# How point defects in crystals that contain lanthanum compare in maximum shift of a host atom, maximum atomic spin moment, defect formation energy and maximum gap near the Fermi level

For 10 point defects in crystals that contain lanthanum, we calculate the maximum shift of a host atom, maximum atomic spin moment, defect formation energy and maximum gap near the Fermi level with PBEsol, running the calculations in VASP 6.6.1, and collect the results in the table below.

```
crystal     crystal structure                                      defect  max. shift of a host atom (Å)  max. spin moment of an atom (μB)  defect formation energy (eV)  max. gap near the Fermi level (eV)
La2Ti2SiO9               C2/m  Ti vacancy (site 1 of 2), cell of 27 atoms                          0.318                             0.537                        15.033                                 2.6
LaAlO3                   Cmcm  Al vacancy (site 1 of 2), cell of 29 atoms                          0.174                             0.620                        12.052                                 3.8
La3Al3N2O6                 Cm  Al vacancy (3-fold site), cell of 27 atoms                          1.696                             0.262                         7.818                                 2.3
LaLuSc2Se6               P3m1  Sc vacancy (site 2 of 2), cell of 29 atoms                          0.208                             0.091                         5.777                                 0.8
LaCuO2                   R-3m                Cu vacancy, cell of 31 atoms                          0.194                             0.132                         1.540                                 2.5
LaLuTa2O8                  C2           Ta interstitial, cell of 25 atoms                          0.335                             0.334                         4.551                                 2.5
LaLuO3                  P-3m1                Lu vacancy, cell of 29 atoms                          0.398                             0.244                        12.326                                 4.2
LiLa4AuO8                Cmmm  La vacancy (site 2 of 2), cell of 27 atoms                          0.280                             0.369                        13.284                                 1.6
KLaC4                      C2                La vacancy, cell of 23 atoms                          1.268                             0.126                         5.773                                 2.1
LaCeCl6                   P-6           Kr interstitial, cell of 25 atoms                          0.334                             0.975                         1.378                                 2.5
```

The Al vacancy in La3Al3N2O6 has the largest maximum shift of a host atom in the table, 1.696 Å, while the Al vacancy in LaAlO3 has the smallest, 0.174 Å. The maximum atomic spin moment and the maximum shift of a host atom show no clear relation in this table.

Each defect is neutral, and its energy describes the exchange of atoms with the pure elements.